This entry gives the calculated band gaps for 19 crystals that contain barium, obtained with TASK in GPAW. The geometries rest on a prior relaxation with PBEsol, a different method from the one used for the values. Unlike the other columns, the mean atomic mass follows directly from the formula, not from the calculations.

```
crystal,structure,mean atomic mass (u),band gap (eV)
BaS2,C2/c,67.2,2.2
BaAlGeH,P3m1,59.5,1.4
Ba2HfTiO6,P4/mmm,59.7,2.6
BaSrTiSnO6,F-43m,48.8,4.0
Ba2HfTiO6,Fm-3m,59.7,3.4
Ba2PbO4,I4/mmm,78.0,2.1
Ba2ZrO4,I4/mmm,61.4,4.2
BaSrTi2O6,R3m,41.7,2.9
BaZrO3,cubic perovskite,55.3,4.4
Ba2TiO4,I4/mmm,55.2,2.6
Ba2TiSnO6,Fm-3m,53.7,3.8
Ba2ZrSnO6,P4/mmm,58.1,3.7
BaSrTi2O6,Fm-3m,41.7,2.6
Ba2HfO4,I4/mmm,73.9,4.8
Ba3SrSn4O12,Pmm2,58.3,2.6
BaTe,rock salt,132.5,2.8
BaO,P6_3/mmc,76.7,3.8
Ba2ZrPbO6,Fm-3m,66.9,3.1
Ba4As2O,I4/mmm,102.2,1.7
```

The band gap and the mean atomic mass show no clear relation in this table. The band gap climbs steadily along Ba2TiO4 2.6 eV, Ba2ZrO4 4.2 eV, Ba2HfO4 4.8 eV, where a single element descends its group.